# Table of Fermi velocity, volume per atom, basal-plane Drude plasma energy and density for crystals that contain oxygen

The table lists Fermi velocity, volume per atom, basal-plane Drude plasma energy and density for 8 crystals that contain oxygen. All values were calculated at the PBEsol level with VASP.

| crystal | mean Fermi velocity (×10⁵ m/s) | volume per atom (Å³) | basal-plane Drude plasma energy (eV) | density (g/cm³) |
|---|---|---|---|---|
| Hf2CO (P-3m1) | 4.227 | 11.86 | 2.98 | 13.48 |
| AlWCO (P3m1) | 3.299 | 11.55 | 3.82 | 8.58 |
| NbVCO (P3m1) | 3.042 | 9.87 | 3.85 | 7.23 |
| CaPtO2 (R-3m) | 1.774 | 14.86 | 4.34 | 7.46 |
| SrLiO2 (P4/mmm) | 2.401 | 13.04 | 4.52 | 4.03 |
| CaCuO2 (P4/mmm) | 6.715 | 11.53 | 5.29 | 4.88 |
| Sn2O (CdI2 type) | 9.190 | 18.83 | 8.40 | 7.45 |
| Ge2O (CdI2 type) | 9.728 | 14.09 | 9.20 | 6.33 |

Ge2O has the highest basal-plane Drude plasma energy here (9.20 eV). Hf2CO has the lowest (2.98 eV). In this table, the basal-plane Drude plasma energy tends to drop as the density rises. The tendency does not hold for Sn2O compared with SrLiO2. Sn2O has the higher density, 7.45 g/cm³ against 4.03 g/cm³. Its basal-plane Drude plasma energy of 8.40 eV is still higher than the 4.52 eV of SrLiO2. The density of CaPtO2 (7.46 g/cm³) is close to that of Sn2O (7.45 g/cm³). The basal-plane Drude plasma energy, however, is 4.34 eV for CaPtO2 and 8.40 eV for Sn2O. The 3 crystals that contain carbon have a mean basal-plane Drude plasma energy of 3.55 eV. The others average 6.35 eV.